Calculated here with r2SCAN in the unnamed code: formation energy and density of states near the Fermi level of 10 crystals that contain rhodium, one row per crystal.

| crystal | formation energy (eV/atom) | DOS within 0.2 eV of the Fermi level (states/eV per atom) |
|---|---|---|
| YRh2Si2 (I4/mmm) | −1.2024 | 0.4 |
| LiAl2Rh (Heusler) | −0.7473 | 0.4 |
| Ti4NiRh5 (P4/mmm) | −0.7022 | 0.8 |
| InRh (CsCl type) | −0.5142 | 0.5 |
| RhSn (NiAs type) | −0.4801 | 0.4 |
| TaPd3Rh5 (Imm2) | −0.2343 | 1.0 |
| Pd3Rh5W (Imm2) | −0.0829 | 0.9 |
| RhIrMo6 (Pm-3) | −0.0406 | 1.2 |
| RhIrW6 (Pm-3) | 0.0382 | 0.9 |
| Cu2Rh (Immm) | 0.0863 | 1.0 |

Cu2Rh has the highest formation energy of the set, 0.0863 eV/atom, while the lowest formation energy is that of YRh2Si2, −1.2024 eV/atom. Sorting by formation energy roughly sorts by density of states near the Fermi level as well, with a higher formation energy usually meaning a higher density of states near the Fermi level. Not every pair follows the tendency. The formation energy of RhSn is higher than that of Ti4NiRh5 (−0.4801 eV/atom versus −0.7022 eV/atom), while its density of states near the Fermi level of 0.4 states/eV per atom is lower than the 0.8 states/eV per atom of Ti4NiRh5.